The following table gives calculated values for 12 crystals that contain indium. The volume per atom and transverse speed of sound were computed with r2SCAN, and all runs were performed with the unnamed plane-wave code.

| crystal | volume per atom (Å³) | transverse speed of sound (km/s) |
|---|---|---|
| In2AuSb3 (Imm2) | 33.055 | 1.077 |
| InAg2Au (P-6m2) | 18.862 | 1.355 |
| LiIn2BiSe2 (I-4m2) | 30.061 | 1.656 |
| In2CuSbSe2 (I-4m2) | 27.956 | 1.943 |
| GaIn2Sb2As (Imm2) | 30.709 | 2.189 |
| In3As2P (Imm2) | 27.544 | 2.410 |
| Al2In2BiAs3 (Pm) | 27.723 | 2.422 |
| GaIn2As2P (P3m1) | 25.672 | 2.566 |
| MgIn4CdO8 (F-43m) | 13.372 | 2.919 |
| In2O3 (R-3c) | 12.751 | 3.080 |
| GaIn3O6 (R-3) | 12.387 | 3.211 |
| ScAl2InN4 (Pmmm) | 10.369 | 5.362 |

Where the transverse speed of sound is higher, the volume per atom is usually smaller. GaIn2Sb2As and InAg2Au form an exception: the higher transverse speed of sound belongs to GaIn2Sb2As (2.189 km/s, compared with 1.355 km/s), whereas its volume per atom (30.709 Å³) is larger than that of InAg2Au (18.862 Å³). The volume per atom ranges from 10.369 Å³ for ScAl2InN4 to 33.055 Å³ for In2AuSb3. For the 3 entries that contain oxygen, the mean volume per atom amounts to 12.837 Å³, as against 25.772 Å³ for the remainder. It should be stated that calculations of this kind do not establish whether all of these crystals can be made, and some of them exist only on paper.